### Calculated density of states near the Fermi level and mean nearest-neighbour distance for films that contain tantalum

Here 14 films that contain tantalum appear with their density of states near the Fermi level and mean nearest-neighbour distance, each computed with PBE using VASP 6.6.1.

| crystal | crystal structure | film | DOS within 0.2 eV of the Fermi level (states/eV per atom) | mean nearest-neighbour distance (Å) |
|---|---|---|---|---|
| Ti2Ta(111) | – | 14 Å, Ta at the surface | 1.65 | 2.884 |
| TaAlW2(010) | – | 9 Å, Al at the surface | 0.82 | 2.693 |
| Ti3Ta2Mo5(010) | – | 12 Å, Ta at the surface | 1.13 | 2.680 |
| Ta2WMo3(100) | – | 10 Å, W at the surface | 1.42 | 2.673 |
| TaNbW3(110) | I4mm | 4.6 Å | 1.40 | 2.620 |
| TaCu(10-10) | R-3m | 6.5 Å | 0.72 | 2.608 |
| TiTaSi2(100) | Immm | 5.4 Å | 0.83 | 2.580 |
| Ta5As3P2(100) | – | 9 Å, P at the surface | 0.57 | 2.524 |
| ZrTa5C6(100) | C2/m | 14.4 Å | 0.39 | 2.196 |
| HfTaC2(001) | – | 9 Å, Ta at the surface | 0.19 | 2.189 |
| Ta2NbC3(001) | – | 13 Å, Nb at the surface | 0.30 | 2.187 |
| TaWN2(11-20) | P-6m2 | 8.7 Å | 0.35 | 2.130 |
| TaNb3N4(11-20) | P-6m2 | 7.4 Å | 0.49 | 2.102 |
| TaVC2(110) | P4/mmm | 4.4 Å | 0.51 | 2.074 |

Crystals with a higher density of states near the Fermi level mostly have a larger mean nearest-neighbour distance as well. TaVC2(110) and HfTaC2(001) go against this tendency: TaVC2(110) has the higher density of states near the Fermi level (0.51 states/eV per atom against 0.19 states/eV per atom), yet its mean nearest-neighbour distance is smaller (2.074 Å against 2.189 Å).